Here are 9 films with (110) faces. The band gap and surface energy in each row come from r2SCAN calculations run in VASP.

```
crystal        crystal structure    film  band gap (eV)  surface energy (J/m²)
VCoSi(110)          half-Heusler   5.7 Å           0.00                    2.9
NbMo(110)              CsCl type   6.8 Å           0.00                    2.8
TaAl5Rh4(110)             P4/mmm   4.2 Å           0.00                    2.1
Ti2CuRu(110)              P4/mmm   4.3 Å           0.00                    2.0
TiRuTe(110)         half-Heusler   4.3 Å           0.26                    1.3
TaAgS3(110)                 Cmcm   9.7 Å           0.48                    0.8
Mg3BN3(110)               P4/mmm   6.5 Å           0.99                    0.8
CuBr(110)            zinc blende  10.1 Å           1.40                    0.1
NaLiSiH6(110)              F-43m  10.0 Å           2.41                    0.4
```

The surface energy ranges from 0.1 J/m² for CuBr(110) up to 2.9 J/m² for VCoSi(110). Crystals with a higher surface energy mostly have a smaller band gap. CuBr(110) and NaLiSiH6(110) are one counterexample. The surface energy of NaLiSiH6(110) (0.4 J/m²) is higher than that of CuBr(110) (0.1 J/m²), but the band gap of NaLiSiH6(110) (2.41 eV) is larger than that of CuBr(110) (1.40 eV).